# Table of lattice parameter a and density for crystals of space group P-4m2 that contain phosphorus

For 13 crystals of space group P-4m2 that contain phosphorus, lattice parameter a and density were calculated with PET-OMat-S in UPET and are given in the table. The mean atomic mass was derived from the formula alone.

```
crystal     mean atomic mass (u)  a (Å)  density (g/cm³)
B2SbP                      43.59   3.47              4.9
Nb4Ni3P8                   53.03   3.49              6.2
Li2MnCoP2                  31.62   3.70              3.9
Li2CrCoP2                  31.13   3.71              3.7
Al6AsP5                    32.64   3.92              2.5
AlGa2InP4                  50.64   3.97              3.8
AlSbP2                     52.67   4.01              3.5
GaInP2                     61.62   4.04              4.3
AlGaIn2P4                  56.28   4.04              4.0
Zn2HgSn3P6                 72.78   4.09              5.0
Al2SbP                     51.67   4.14              3.4
Ga2SbP                     73.05   4.14              4.8
In2SbP                     95.59   4.45              5.1
```

In most pairs of crystals, the one with the higher mean atomic mass also had the larger lattice parameter a. B2SbP and Li2CrCoP2 did not fit the tendency. B2SbP had the higher mean atomic mass, 43.59 u against 31.13 u, and still the smaller lattice parameter a, 3.47 Å against 3.71 Å.